Calculations with PET-OMat-S, carried out in UPET 0.3.1, give the lattice parameter c and mean nearest-neighbour distance of the 8 crystals of the WC type that contain cobalt listed below.

```
crystal   c (Å)  mean nearest-neighbour distance (Å)
CoAg     4.5784                               2.7092
CoPt     4.2571                               2.6429
CoPd     4.2516                               2.6343
CoCu     4.2306                               2.4888
ZnCo     4.1791                               2.5730
CoMo     4.1750                               2.6053
CoNi     4.0457                               2.4792
AlCo     3.8142                               2.4734
```

On the whole, a larger mean nearest-neighbour distance goes with a larger lattice parameter c in this table. An exception to the tendency is found in CoMo and CoCu, where the mean nearest-neighbour distance is larger for CoMo (2.6053 Å versus 2.4888 Å) while the lattice parameter c of CoMo is smaller (4.1750 Å versus 4.2306 Å). CoAg has the largest mean nearest-neighbour distance in the table, 2.7092 Å, and AlCo the smallest mean nearest-neighbour distance, 2.4734 Å.